We calculated Fermi velocity and lattice parameter a for 12 crystals of the CsCl type with optB88-vdW, running SIESTA. The values follow. The mean atomic masses are fixed by the formulas and were not calculated.

```
crystal  mean atomic mass (u)  mean Fermi velocity (×10⁵ m/s)  a (Å)
ZnAg                    86.62                           14.77   3.17
VW                     117.39                            5.82   3.08
LuHg                   187.78                            5.00   3.59
LaAg                   123.39                            4.47   3.80
LuCd                   143.69                            4.38   3.63
LaMg                    81.61                            3.77   3.94
TiPt                   121.47                            3.74   3.18
TiPd                    77.14                            3.46   3.17
TiNi                    53.28                            3.36   3.00
AgRu                   104.47                            3.30   3.16
ZrZn                    78.30                            3.26   3.32
FeSi                    41.97                            1.66   2.78
```

At the ends of the Fermi velocity range stand FeSi, with 1.66 ×10⁵ m/s, and ZnAg, with 14.77 ×10⁵ m/s. A higher Fermi velocity tends to go with a higher mean atomic mass, though not without exceptions. The tendency fails for ZnAg and LuCd: Fermi velocity 14.77 ×10⁵ m/s against 4.38 ×10⁵ m/s, mean atomic mass 86.62 u against 143.69 u. The crystal with the higher Fermi velocity, ZnAg, has the lower mean atomic mass. In the series TiNi 3.36 ×10⁵ m/s, TiPd 3.46 ×10⁵ m/s, TiPt 3.74 ×10⁵ m/s, one element moves down its group and the Fermi velocity rises each time. The Fermi velocity averages 7.51 ×10⁵ m/s among the 3 crystals that contain silver and 3.83 ×10⁵ m/s among the rest.